Transverse speed of sound, entropy at 298 K, Grüneisen parameter and lattice parameter a of crystals of the Cu3Au type that contain rhodium

Calculated with PBEsol in VASP, the transverse speed of sound, entropy at 298 K, Grüneisen parameter and lattice parameter a of 11 crystals of the Cu3Au type that contain rhodium are listed here.

| crystal | transverse speed of sound (km/s) | entropy at 298 K (J/(K·mol of atoms)) | Grüneisen parameter at 300 K | a (Å) |
|---|---|---|---|---|
| Au3Rh | 1.3 | 43.0 | 2.77 | 4.01 |
| Pt3Rh | 2.2 | 38.0 | 2.46 | 3.88 |
| Al3Rh | 3.1 | 27.0 | 2.45 | 3.84 |
| VRh3 | 4.0 | 29.9 | 2.38 | 3.76 |
| Rh3Ir | 3.6 | 31.7 | 2.34 | 3.79 |
| PdRh3 | 3.2 | 32.7 | 2.32 | 3.80 |
| CuRh3 | 3.0 | 33.2 | 2.30 | 3.74 |
| Pd3Rh | 2.5 | 34.7 | 2.27 | 3.85 |
| ZrRh3 | 3.3 | 32.5 | 2.17 | 3.90 |
| HfRh3 | 3.0 | 34.0 | 2.17 | 3.89 |
| Cu3Rh | 2.2 | 32.2 | 2.06 | 3.63 |

Transverse speed of sound ranges from 1.3 km/s for Au3Rh to 4.0 km/s for VRh3. Broadly, entropy at 298 K falls as transverse speed of sound rises. CuRh3 and Cu3Rh go against this tendency. The transverse speed of sound of CuRh3 is 3.0 km/s and that of Cu3Rh is 2.2 km/s, but the entropy at 298 K of CuRh3, 33.2 J/(K·mol of atoms), is higher than that of Cu3Rh, 32.2 J/(K·mol of atoms).